# Results for crystals that contain tin: mean nearest-neighbour distance and density

Using SevenNet 0.13.0 at the SevenNet-0 level, we calculated the mean nearest-neighbour distance and density of 12 crystals that contain tin. The results are tabulated below. Unlike the other columns, the mean atomic mass requires no calculation, as it is fixed by the formula.

```
crystal     structure  mean nearest-neighbour distance (Å)  mean atomic mass (u)  density (g/cm³)
Ba3SnO          Pm-3m                               2.9910                   109             5.38
Sn2AsP         P4/mmm                               2.8430                    86             6.17
IrSn4            Ccce                               2.7898                   133             9.23
CdCu2SnTe4      I-42m                               2.6669                   109             5.81
VCr2Sn        Heusler                               2.6361                    68             8.06
CdSnP2          P-4m2                               2.5695                    73             4.62
SiGe2Sn            Pm                               2.4929                    73             4.75
Si3Sn           P-4m2                               2.4293                    51             3.62
Si4Sn             R3m                               2.3960                    46             3.37
Si7Sn           I-42m                               2.3910                    39             3.01
TaSnC2           P3m1                               2.1255                    81             8.81
CsKSnH6O6          R3                               1.3148                    26             3.55
```

The largest mean nearest-neighbour distance in the table belongs to Ba3SnO, at 2.9910 Å, and the smallest to CsKSnH6O6, at 1.3148 Å. The mean atomic mass and the mean nearest-neighbour distance broadly move together: crystals with a higher mean atomic mass mostly show a larger mean nearest-neighbour distance. TaSnC2 and VCr2Sn go against this tendency. TaSnC2 has the higher mean atomic mass (81 u against 68 u), yet its mean nearest-neighbour distance is smaller (2.1255 Å against 2.6361 Å).